## Films that contain phosphorus and their calculated electron affinity, minimum direct gap, mean nearest-neighbour distance and surface energy

For 6 films that contain phosphorus, the electron affinity, minimum direct gap, mean nearest-neighbour distance and surface energy were obtained from RPBE calculations in SIESTA and are collected in the following table.

| crystal | crystal structure | film | electron affinity (eV) | minimum direct gap (eV) | mean nearest-neighbour distance (Å) | surface energy (J/m²) |
|---|---|---|---|---|---|---|
| Al2PN(11-20) | R3m | 6.9 Å | 3.689 | 1.46 | 1.9959 | 0.5 |
| ZnP2O6(001) | C2/c | 7.1 Å | 4.497 | 1.95 | 1.5970 | 1.0 |
| GaAlP2(11-20) | R3m | 5.8 Å | 4.800 | 0.63 | 2.3834 | 0.8 |
| In3AsP2(010) | Imm2 | 12.8 Å | 4.135 | 0.77 | 2.6199 | 0.5 |
| Ga3SbP2(010) | Imm2 | 18.2 Å | 3.789 | 0.60 | 2.4665 | 0.6 |
| InBP2(11-20) | R3m | 7.4 Å | 4.095 | 0.78 | 2.1229 | 0.0 |

A larger minimum direct gap is generally accompanied by a smaller mean nearest-neighbour distance, although the trend is not strict. Contrary to this tendency, In3AsP2(010) has a larger minimum direct gap than GaAlP2(11-20) (0.77 eV against 0.63 eV), while its mean nearest-neighbour distance is larger (2.6199 Å against 2.3834 Å). The largest minimum direct gap in the table is found for ZnP2O6(001) (1.95 eV), and the smallest for Ga3SbP2(010) (0.60 eV).